Calculations with RPA@HF in VASP supplied the cohesive energies for the 10 crystals that contain nitrogen listed here. The atomic positions and cell shapes come from a prior relaxation at the r2SCAN level. No calculation was needed for the mean atomic mass, which is fixed by the composition of each crystal.

```json
[
  {"crystal": "CuPN2", "structure": "I-42d", "mean atomic mass (u)": 30.6, "cohesive energy (eV/atom)": 3.9},
  {"crystal": "GaAlN2", "structure": "Pmc2_1", "mean atomic mass (u)": 31.2, "cohesive energy (eV/atom)": 4.8},
  {"crystal": "AgAsN2", "structure": "I-42d", "mean atomic mass (u)": 52.7, "cohesive energy (eV/atom)": 2.8},
  {"crystal": "SiCN2", "structure": "Pmn2_1", "mean atomic mass (u)": 17.0, "cohesive energy (eV/atom)": 5.1},
  {"crystal": "SiN", "structure": "Pnnm", "mean atomic mass (u)": 21.0, "cohesive energy (eV/atom)": 5.3},
  {"crystal": "GaN", "structure": "zinc blende", "mean atomic mass (u)": 41.9, "cohesive energy (eV/atom)": 4.1},
  {"crystal": "Si3CN4", "structure": "Pm", "mean atomic mass (u)": 19.0, "cohesive energy (eV/atom)": 5.1},
  {"crystal": "ZnCN2", "structure": "R-3m", "mean atomic mass (u)": 26.4, "cohesive energy (eV/atom)": 4.3},
  {"crystal": "SiC3N4", "structure": "Pm", "mean atomic mass (u)": 15.0, "cohesive energy (eV/atom)": 5.1},
  {"crystal": "AlN", "structure": "rock salt", "mean atomic mass (u)": 20.5, "cohesive energy (eV/atom)": 5.3}
]
```

A higher cohesive energy usually goes along with a lower mean atomic mass, although the pattern is not strict. One departure from the rule concerns SiN and SiCN2. Although SiN has the higher cohesive energy (5.3 eV/atom, compared with 5.1 eV/atom), its mean atomic mass of 21.0 u is higher than the 17.0 u of SiCN2.